Below are outward shift of the neighbours and maximum shift of a host atom of 9 point defects in crystals that contain carbon. All values were calculated with MACE-MPA-0 in MACE.

```
crystal  crystal structure                                                                              defect  mean outward shift of neighbours (Å)  max. shift of a host atom (Å)
SiC                 P6_3mc                                           C vacancy (site 1 of 2), cell of 31 atoms                                -0.049                           0.06
Hf4C3N               Pm-3m                                                   N-on-C antisite, cell of 32 atoms                                 0.016                           0.02
HfMoC                 Pnma                                                        Mo vacancy, cell of 23 atoms                                 0.031                           0.17
Si4Ge3C               Amm2                                  Ge-on-Si antisite (next to 4 Ge), cell of 32 atoms                                 0.049                           0.05
Ti3CN2              P2_1/m                                  Ti vacancy (next to 2 C and 4 N), cell of 23 atoms                                 0.066                           0.08
Ti5P4C                R-3m                                           P vacancy (site 1 of 2), cell of 29 atoms                                 0.093                           0.11
ZrHfCN                 R3m                                                        Zr vacancy, cell of 27 atoms                                 0.101                           0.11
Si2Pb3C              I-4m2                                                 Pb-on-Si antisite, cell of 30 atoms                                 0.234                           0.26
Ga2CS                 P3m1  Ga vacancy (4-fold site), +2% biaxial strain in the (0001) plane, cell of 35 atoms                                 0.316                           0.32
```

Outward shift of the neighbours ranges from -0.049 Å for the C vacancy in SiC to 0.316 Å for the Ga vacancy in Ga2CS. Crystals with a larger outward shift of the neighbours mostly have a larger maximum shift of a host atom as well. The Ti vacancy in Ti3CN2 does not fit this trend. Its outward shift of the neighbours is larger than that of the Mo vacancy in HfMoC (0.066 Å against 0.031 Å), yet its maximum shift of a host atom is smaller (0.08 Å against 0.17 Å).